**Overview of densities of states near the Fermi level in crystals that contain ruthenium**

This page collects the densities of states near the Fermi level of 14 crystals that contain ruthenium, as calculated with r2SCAN in the unnamed code. The geometries used here come from an earlier relaxation with PBE. The mean atomic mass was worked out from the formula of each crystal, not from the calculations.

```
crystal             DOS within 0.2 eV of the Fermi level (states/eV per atom)  mean atomic mass (u)
Al2CoRu (P4/mmm)                                                         0.48                  53.5
Sr2HfRuO6 (C2/m)                                                         0.28                  55.1
VRuN (I-4m2)                                                             0.80                  55.3
TiNbAl2Ru4 (R-3m)                                                        0.54                  74.9
Zr3VRu3Si2 (P-62m)                                                       0.61                  76.0
GdPdRuSi2 (I-4m2)                                                        0.41                  84.2
Ru2SbP (Pmn2_1)                                                          0.50                  88.7
NiAgRu (Fmm2)                                                            0.86                  89.2
MnRu3 (Cmmm)                                                             0.95                  89.5
NiRu3 (Cmc2_1)                                                           1.04                  90.5
Zr3RuW2Si3 (Amm2)                                                        0.50                  91.9
TiNb3Ru5Mo (Pm)                                                          0.62                  92.8
Ag2Ir3Ru5 (Cmmm)                                                         0.99                 129.8
Ag2Pt3Ru5 (Cmmm)                                                         1.06                 130.6
```

There is a general tendency here: where the mean atomic mass is higher, the density of states near the Fermi level is usually higher as well. Comparing Zr3RuW2Si3 and VRuN shows an exception. The mean atomic mass is higher for Zr3RuW2Si3 (91.9 u) than for VRuN (55.3 u). The density of states near the Fermi level, however, is lower for Zr3RuW2Si3 (0.50 states/eV per atom) than for VRuN (0.80 states/eV per atom). In this set, Sr2HfRuO6 has the lowest density of states near the Fermi level, at 0.28 states/eV per atom, and Ag2Pt3Ru5 the highest density of states near the Fermi level, at 1.06 states/eV per atom.

Calculations of this kind do not show whether all of these crystals can be made, and some of them exist only on paper.